## Crystals that contain germanium: minimum direct gaps

We calculated the minimum direct gaps of 9 crystals that contain germanium. The method was PBEsol, and the program was GPAW. Before these calculations, all structures had been relaxed with rVV10. The mean atomic mass is not a calculated result. It follows directly from the chemical formula.

```
crystal            minimum direct gap (eV)  mean atomic mass (u)
ScGeSb3S7 (P3m1)                      0.64                 58.94
Ge2SeS (Pmn2_1)                       1.08                 64.07
Ge4TeSe2S (Pm)                        0.69                 76.02
GeSe2 (I-42d)                         1.30                 76.86
PtGeSe2S2 (P2/m)                      0.27                 81.63
Ge3SnTeSe3 (Pm)                       0.48                 87.64
GaGe2BiSe5 (P3m1)                     0.40                 90.98
GeSnTeSe (R3m)                        0.45                 99.48
GeBi4Te7 (P-3m1)                      0.37                150.15
```

Crystals with a higher mean atomic mass tend to have a smaller minimum direct gap. The trend is not strict. An example against the trend is GeSe2. Its mean atomic mass of 76.86 u exceeds the 58.94 u of ScGeSb3S7. Its minimum direct gap of 1.30 eV is nonetheless larger than that of ScGeSb3S7, which is 0.64 eV.